# Comparison of elastic constant C11, band gap and Young's modulus across crystals of space group R3m

Calculations with rev-vdW-DF2 in CP2K gave the elastic constant C11, band gap and Young's modulus of the 8 crystals of space group R3m shown below.

```
crystal    C11 (GPa)  band gap (eV)  Young's modulus (GPa)
GeBiSbTe4      74.93           0.41                     56
GeSb2Se4       87.47           0.33                     60
Hg2TeSe        57.52           0.00                     29
SnBiSbTe4      69.97           0.27                     53
BiSbSe3        84.66           0.00                     57
AlGaSbAs       97.25           0.00                     78
LiCSN          18.22           4.21                     13
Sb2Te2S        83.27           0.19                     65
```

The elastic constant C11 and the Young's modulus broadly increase together across the table. GeSb2Se4 and Sb2Te2S depart from this. GeSb2Se4 has the higher elastic constant C11 (87.47 GPa against 83.27 GPa), yet its Young's modulus is lower (60 GPa against 65 GPa). Calculations of this kind do not show whether all of these crystals can be made. Some exist only on paper.